### Minimum direct gap and electron affinity for a set of sheets that contain sulfur

Using GPAW 26.7.0 with HSE06@PBE, I obtained minimum direct gap and electron affinity for 10 sheets that contain sulfur. These are listed in the table. For the structures, I used those obtained earlier by relaxation with r2SCAN+D3(BJ).

```
crystal                      form  minimum direct gap (eV)  electron affinity (eV)
Bi2S3         parallel, S over Bi                    1.475                   5.094
ZrS2                     2 layers                    2.858                   4.841
ZrHfSe2S2                2 layers                    1.583                   4.747
WS3                      3 layers                    1.554                   4.385
Bi2Te2S    turned 180°, Te over S                    1.110                   4.361
Sb2S3                    3 layers                    2.054                   3.916
GaS                      4 layers                    2.871                   3.678
WS2                      4 layers                    2.284                   3.677
SiS2                     2 layers                    3.121                   3.562
As2S3                    2 layers                    3.110                   3.482
```

Of all the crystals, Bi2S3 has the largest electron affinity, at 5.094 eV, and As2S3 has the smallest, at 3.482 eV. The electron affinity and the minimum direct gap tend to move in opposite directions: a larger electron affinity usually comes with a smaller minimum direct gap. This does not hold for ZrS2 and Bi2Te2S. Although ZrS2 has the larger electron affinity (4.841 eV against 4.361 eV), its minimum direct gap of 2.858 eV is larger than that of Bi2Te2S, 1.110 eV.